### Calculated effective hole mass, band gap and effective electron mass of crystals of space group R3m

The table below lists effective hole mass, band gap and effective electron mass for 9 crystals of space group R3m. All values were calculated at the vdW-DF-cx level with SIESTA. Structures were taken from a prior relaxation with PBE.

```
crystal      hole mass (mₑ)  band gap (eV)  electron mass (mₑ)
MgSnO3                  1.5            0.4                0.18
Al2In2BN5               0.5            0.5                0.16
ZnSiN2                  0.6            0.7                0.21
AlInP2                  0.3            1.2                0.37
Y2Al2BN5                4.6            1.2                0.22
Mg2Zn2Te3Se             0.3            1.4                0.12
MgHfO3                  1.7            1.9                0.39
Sc2Al2BN5               5.6            2.1                1.80
MgTiO3                  1.5            2.3                0.45
```

In general, the effective electron mass is larger where the band gap is larger. The relation is a tendency, not a rule. The tendency does not hold for Mg2Zn2Te3Se compared with ZnSiN2. With a larger band gap (1.4 eV, against 0.7 eV for ZnSiN2), Mg2Zn2Te3Se has a smaller effective electron mass, 0.12 mₑ against 0.21 mₑ. MgTiO3 has the largest band gap in this set (2.3 eV). The smallest value is that of MgSnO3 (0.4 eV).